## Calculated electron affinity, net spin moment per atom, surface energy and ionisation energy for films that contain nickel

Calculated with r2SCAN in VASP, the electron affinity, net spin moment per atom, surface energy and ionisation energy of 7 films that contain nickel are listed here.

<table>
<tr><th>crystal</th><th>crystal structure</th><th>film</th><th>electron affinity (eV)</th><th>net moment per atom (μB)</th><th>surface energy (J/m²)</th><th>ionisation energy (eV)</th></tr>
<tr><td>Mg4NiO5(100)</td><td>C2/m</td><td>17.1 Å</td><td>4.3</td><td>0.20</td><td>3.473</td><td>4.362</td></tr>
<tr><td>NaNiO2(100)</td><td>C2/m</td><td>10.1 Å</td><td>5.6</td><td>0.25</td><td>1.265</td><td>5.845</td></tr>
<tr><td>KMgNiIO6(11-20)</td><td>P312</td><td>5.2 Å</td><td>5.7</td><td>0.20</td><td>0.926</td><td>6.186</td></tr>
<tr><td>BaNiF4(010)</td><td>Cmc2_1</td><td>7.2 Å</td><td>4.1</td><td>0.33</td><td>0.351</td><td>6.652</td></tr>
<tr><td>NbNiO4(001)</td><td>P2/c</td><td>7.5 Å</td><td>6.9</td><td>0.17</td><td>1.267</td><td>7.313</td></tr>
<tr><td>NiAsO4(110)</td><td>I4_1md</td><td>13.2 Å</td><td>7.5</td><td>0.17</td><td>0.792</td><td>7.606</td></tr>
<tr><td>MnNiF6(11-20)</td><td>R-3</td><td>12.4 Å</td><td>8.3</td><td>0.62</td><td>1.159</td><td>8.391</td></tr>
</table>

A larger electron affinity tends to go with a higher ionisation energy, though not without exceptions. NaNiO2(100) and BaNiF4(010) go against this tendency. The electron affinity of NaNiO2(100) is 5.6 eV and that of BaNiF4(010) is 4.1 eV, but the ionisation energy of NaNiO2(100), 5.845 eV, is lower than that of BaNiF4(010), 6.652 eV. MnNiF6(11-20) has the highest ionisation energy in the table, 8.391 eV. The lowest belongs to Mg4NiO5(100), with 4.362 eV.